Calculations with VASP at the r2SCAN level have now been completed for 13 crystals of space group R-3, and the table gives their band gap, mean nearest-neighbour distance and density. Only the mean atomic mass does not come from the calculations, since it follows directly from the formula.

\begin{tabular}{lrrrr}
\hline
crystal & band gap (eV) & mean nearest-neighbour distance (Å) & density (g/cm³) & mean atomic mass (u) \\
\hline
Sn & 0.0 & 2.87 & 6.26 & 119 \\
Ti3NiS6 & 0.0 & 2.39 & 3.87 & 39 \\
Si3Ge & 0.0 & 2.36 & 3.47 & 39 \\
Si & 0.0 & 2.35 & 2.57 & 28 \\
LaPb2BiO6 & 2.1 & 2.23 & 8.57 & 86 \\
BaSbO3 & 0.9 & 2.20 & 6.70 & 61 \\
La2MgBiO6 & 0.0 & 2.15 & 7.14 & 61 \\
La2TiPbO6 & 2.4 & 2.11 & 6.97 & 63 \\
CaTiO3 & 4.1 & 1.97 & 3.71 & 27 \\
LiAsO3 & 4.6 & 1.86 & 4.56 & 26 \\
SrSnB2O6 & 4.6 & 1.56 & 4.50 & 32 \\
HfTeH2O6 & 3.6 & 1.56 & 7.45 & 40 \\
C & 3.7 & 1.49 & 3.54 & 12 \\
\hline
\end{tabular}

As a rule, a larger band gap goes along with a smaller mean nearest-neighbour distance in this table. The trend does not hold for LiAsO3 and C. Although LiAsO3 has the larger band gap (4.6 eV against 3.7 eV), its mean nearest-neighbour distance is larger: 1.86 Å against 1.49 Å. Averaged over the 8 crystals that contain oxygen, the band gap is 2.8 eV, compared with 0.7 eV for all others.